We calculated elastic constant C44 and Debye temperature for 13 crystals of two elements. The method was PBE+D3(BJ), and the program was VASP.

| crystal | C44 (GPa) | elastic Debye temperature (K) |
|---|---|---|
| GaSb (zinc blende) | 38 | 250 |
| LaH2 (fluorite) | 48 | 340 |
| AsI3 (P-31m) | 3 | 117 |
| InP (zinc blende) | 43 | 291 |
| InSb (zinc blende) | 26 | 188 |
| CdSe (P3_221) | 15 | 183 |
| SrO (rock salt) | 54 | 438 |
| CaH2 (fluorite) | 31 | 606 |
| CsI (CsCl type) | 7 | 118 |
| RuSe2 (Pa-3) | 81 | 444 |
| Sc2Te3 (R-3m) | 18 | 218 |
| MgTe (zinc blende) | 17 | 182 |
| SnS2 (Fd-3m) | 36 | 293 |

The elastic constant C44 ranges from 3 GPa for AsI3 to 81 GPa for RuSe2. Sorting by the Debye temperature roughly sorts the crystals by the elastic constant C44 as well, in the same direction. The tendency does not hold for CaH2 and LaH2. CaH2 has a higher Debye temperature (606 K vs. 340 K). Its elastic constant C44 is nonetheless lower (31 GPa vs. 48 GPa).